# Computed distance to the site's neighbours, density of states near the Fermi level and change in volume per atom of point defects in crystals that contain nitrogen

The table lists the distance to the site's neighbours, density of states near the Fermi level and change in volume per atom of 10 point defects in crystals that contain nitrogen, calculated at the r2SCAN level with the unnamed code.

\begin{tabular}{lrrrrr}
\hline
crystal & crystal structure & defect & mean distance to neighbours (Å) & DOS within 0.4 eV of the Fermi level (states/eV per atom) & change in volume (\%) \\
\hline
Ga2In2AsN3 & R3m & Zn-doped, cell of 32 atoms & 2.0835 & 0.062 & -2.206 \\
ZrHfN2 & P-6m2 & W-doped, cell of 36 atoms & 2.2161 & 0.262 & -1.128 \\
MoN & P6\_3mc & Fe-doped, cell of 32 atoms & 2.1705 & 0.382 & -0.412 \\
Hf2TiN3 & P2\_1/m & 12.5\% Zr & 2.2714 & 0.357 & 0.312 \\
Hf3TiN4 & C2/m & B-doped, cell of 48 atoms & 2.2136 & 0.336 & 0.784 \\
ZrN & rock salt & 12.5\% Ru & 2.3940 & 0.338 & 0.882 \\
TiN & rock salt & Lu-doped, cell of 32 atoms & 2.2075 & 0.384 & 2.327 \\
Ta2CN & Cmc2\_1 & S-doped, cell of 32 atoms & 2.3812 & 0.476 & 2.644 \\
HfN & NiAs type & Se-doped, cell of 48 atoms & 2.4905 & 0.247 & 2.906 \\
NbN & NiAs type & As-doped, cell of 36 atoms & 2.3977 & 0.222 & 3.697 \\
\hline
\end{tabular}

Within this table, no clear relation between the distance to the site's neighbours and the density of states near the Fermi level is apparent. The density of states near the Fermi level ranges from 0.062 states/eV per atom for Zn-doped Ga2In2AsN3 to 0.476 states/eV per atom for S-doped Ta2CN.